Here we look at 10 crystals of space group P3m1 that contain sulfur. Their lattice parameter a, formation energy and density were calculated with LDA in SIESTA and are given in the table. LDA usually gives volumes slightly smaller than measured ones, and so densities that are slightly too high.

```
crystal     a (Å)  formation energy (eV/atom)  density (g/cm³)
Tl8TeSe4S3   4.13                      -0.164              7.6
MgHg2S3      4.11                      -0.700              6.0
Pt4Te5SeS2   3.66                       0.004              9.8
NbPt3Se7S    3.65                      -0.492              8.7
TiSnS4       3.51                      -1.031              4.1
NbWTe2SeS    3.43                      -0.552              8.1
NbWSn2S8     3.38                      -0.674              5.6
Ti2TeS3      3.35                      -1.207              4.5
Mo2TeSeS2    3.26                      -0.821              6.6
NbMoSeS3     3.24                      -1.141              5.5
```

Of the crystals in the table, Pt4Te5SeS2 has the highest density, at 9.8 g/cm³, and TiSnS4 has the lowest density, at 4.1 g/cm³. On the whole, the density goes up with the formation energy: where the formation energy is higher, the density tends to be higher too. The tendency does not hold everywhere. Compare NbWSn2S8 and Mo2TeSeS2: the formation energy is -0.674 eV/atom for NbWSn2S8 and -0.821 eV/atom for Mo2TeSeS2, while the density is 5.6 g/cm³ for NbWSn2S8 and 6.6 g/cm³ for Mo2TeSeS2, so the density of NbWSn2S8 is lower. The mean density is 7.7 g/cm³ for the 6 crystals that contain selenium and 5.0 g/cm³ for those that do not.